# A look at mean nearest-neighbour distance and density of states near the Fermi level in crystals that contain titanium

For 10 crystals that contain titanium, we calculated the mean nearest-neighbour distance and density of states near the Fermi level. The calculations used PBEsol and were carried out in VASP.

```
crystal      structure  mean nearest-neighbour distance (Å)  DOS within 0.2 eV of the Fermi level (states/eV per atom)
Ti2NbCN2          Imm2                                2.114                                                       0.37
TiNiCuW           P4mm                                2.522                                                       0.73
TiAl5WMo        P4/mmm                                2.744                                                       0.72
Zr3Ti2N5        I4/mmm                                2.175                                                       0.39
Ti3Al           I4/mmm                                2.780                                                       1.04
Ti2VSi          P4/mmm                                2.658                                                       1.05
Ti2NbSiC4         P3m1                                1.980                                                       0.45
HfTi3N4           Cmmm                                2.129                                                       0.40
Ti3PdSi2Ge2         Pm                                2.545                                                       0.66
TiTaNb2N4       P4/mmm                                2.135                                                       0.45
```

- Look down the table, and a pattern appears. A higher density of states near the Fermi level generally goes with a larger mean nearest-neighbour distance.
- The tendency does not hold for Ti2NbSiC4 and Zr3Ti2N5. Of the two, Ti2NbSiC4 has the higher density of states near the Fermi level, at 0.45 states/eV per atom compared with 0.39 states/eV per atom. But its mean nearest-neighbour distance of 1.980 Å is smaller than the 2.175 Å of Zr3Ti2N5.
- Ti3Al has the largest mean nearest-neighbour distance in the table. The smallest belongs to Ti2NbSiC4.

A calculation does not prove that a crystal can be made. Some of the crystals here exist only on paper.